Arsenic vacancies: outward shift of the neighbours, defect formation energy and maximum shift of a host atom

The table below lists the outward shift of the neighbours, defect formation energy and maximum shift of a host atom of 14 arsenic vacancies, calculated with PET-OMat-S in UPET 0.3.1.

| crystal | crystal structure | defect | mean outward shift of neighbours (Å) | defect formation energy (eV) | max. shift of a host atom (Å) |
|---|---|---|---|---|---|
| NiAs | NiAs type | As vacancy, cell of 31 atoms | 0.15 | 0.9 | 0.1 |
| Ga3AlAs4 | Cm | As vacancy (site 4 of 4), +1% biaxial strain in the (001) plane, cell of 31 atoms | −0.18 | 3.0 | 0.4 |
| Al2In2As3P | R3m | As vacancy (next to 1 Al and 3 In), cell of 31 atoms | −0.19 | 2.2 | 0.3 |
| GaInAsP | I2_12_12_1 | As vacancy, cell of 31 atoms | −0.15 | 2.4 | 0.4 |
| CaMg2As2 | P-3m1 | As vacancy, cell of 29 atoms | −0.01 | 3.1 | 0.2 |
| AlGa2As3 | Imm2 | As vacancy (next to 1 Al and 3 Ga), −1% biaxial strain in the (001) plane, cell of 29 atoms | −0.22 | 2.9 | 0.5 |
| SnAs | rock salt | As vacancy, cell of 31 atoms | 0.09 | 0.7 | 0.1 |
| In4As3P | R3m | As vacancy (site 2 of 3), cell of 31 atoms | −0.15 | 2.1 | 0.4 |
| Tl3AsSe2S | Cm | As vacancy, cell of 27 atoms | −0.64 | 1.4 | 1.8 |
| Ga4Sb3As | R3m | As vacancy, cell of 31 atoms | −0.15 | 2.5 | 0.8 |
| Al3As2P | Cm | As vacancy (site 3 of 4), cell of 35 atoms | −0.17 | 3.6 | 0.3 |
| In3SbAsP | P3m1 | As vacancy, cell of 23 atoms | −0.18 | 1.9 | 0.9 |
| NiRhAs | P4/nmm | As vacancy, cell of 23 atoms | −0.02 | 3.0 | 0.1 |
| AlIn3As4 | Pmm2 | As vacancy (next to 1 Al and 3 In), cell of 31 atoms | −0.08 | 2.4 | 0.5 |

Crystals with a larger maximum shift of a host atom tend to have a smaller outward shift of the neighbours, although the relation is not strict. The As vacancy in Ga4Sb3As departs from this tendency: its maximum shift of a host atom is larger than that of the As vacancy in Al2In2As3P (0.8 Å against 0.3 Å), yet its outward shift of the neighbours is larger (−0.15 Å against −0.19 Å). The outward shift of the neighbours ranges from −0.64 Å for the As vacancy in Tl3AsSe2S to 0.15 Å for the As vacancy in NiAs.

Only neutral defects are treated, with energies defined relative to the pure elements as the source and sink of atoms.